Poisson's ratio, Debye temperature, maximum zone-centre phonon frequency without LO shift and volume per atom computed for crystals that contain zinc

Calculations with SevenNet-l3i5 in SevenNet 0.13.0 yielded the Poisson's ratio, Debye temperature, maximum zone-centre phonon frequency without LO shift and volume per atom of 7 crystals that contain zinc, which are listed below.

```
crystal      structure  Poisson's ratio  elastic Debye temperature (K)  max. phonon at Γ, no LO shift (cm⁻¹)  volume per atom (Å³)
Zn2Cd2TeSe3       Pmm2             0.34                         196.23                                 193.1                 28.08
Mg3Zn4O7           R3m             0.35                         454.28                                 597.4                 12.35
ZnHgAsBr          P3m1             0.29                         122.90                                 216.8                 28.90
Ca3ZnF8           Cmmm             0.34                         395.12                                 442.8                 15.25
MgZn2CdO4         P3m1             0.36                         365.83                                 568.0                 13.44
Zn3GaNi3Sb        Amm2             0.41                         232.92                                 239.6                 14.10
MgZn13           Fm-3c             0.42                         182.18                                 202.2                 16.38
```

Among the crystals considered, Mg3Zn4O7 has the highest Debye temperature (454.28 K) and ZnHgAsBr the lowest (122.90 K). The volume per atom tends to be smaller where the Debye temperature is higher, although the trend is not strict. Not all crystals follow this pattern. The Debye temperature is higher for Zn2Cd2TeSe3 (196.23 K) than for MgZn13 (182.18 K), whereas the volume per atom of Zn2Cd2TeSe3 (28.08 Å³) is larger than that of MgZn13 (16.38 Å³).